For 14 crystals of space group Pm, density and formation energy were calculated with r2SCAN+rVV10 in VASP 6.6.1 and are tabulated below. Mean atomic masses derive from the chemical formulas, not from the calculations.

```
crystal       density (g/cm³)  formation energy (eV/atom)  mean atomic mass (u)
NbWSe2S2                6.864                       -0.94                  83.1
WMo3Se3S5               6.281                       -0.91                  72.4
Sn4Te2Se3O3             5.856                       -0.65                  84.6
WMo3Te3Se3S2            7.286                       -0.59                  96.3
Sn4Se3S                 5.841                       -0.50                  93.0
W4Te3Se4S               9.046                       -0.44                 122.2
Sn4Te2Se3S3             5.527                       -0.37                  88.6
Ge4TeSeSO               5.018                       -0.34                  68.1
B2PN                    2.211                       -0.33                  16.7
WTeSe                   9.265                       -0.32                 130.1
Ge3PbSe4                6.184                       -0.30                  92.6
GeSnTeSe                5.912                       -0.21                  99.5
Ge4Te3S                 5.623                       -0.07                  88.2
Si2Ge11Sn3              5.125                        0.07                  75.7
```

A higher density tends to go with a higher mean atomic mass. The trend does not hold for NbWSe2S2 and Sn4Se3S: with a higher density (6.864 g/cm³ against 5.841 g/cm³), NbWSe2S2 has a lower mean atomic mass (83.1 u against 93.0 u). The lower density of Sn4Se3S relative to NbWSe2S2, despite heavier atoms, follows from its larger volume per atom: 26.4 Å³ against 20.1 Å³. WMo3Se3S5 likewise departs from the trend relative to Sn4Te2Se3S3, combining a higher density (6.281 g/cm³ vs. 5.527 g/cm³) with a lower mean atomic mass (72.4 u vs. 88.6 u). Sn4Te2Se3S3 is less dense than WMo3Se3S5 despite its heavier atoms, because they take up more room (26.6 Å³ against 19.1 Å³ per atom).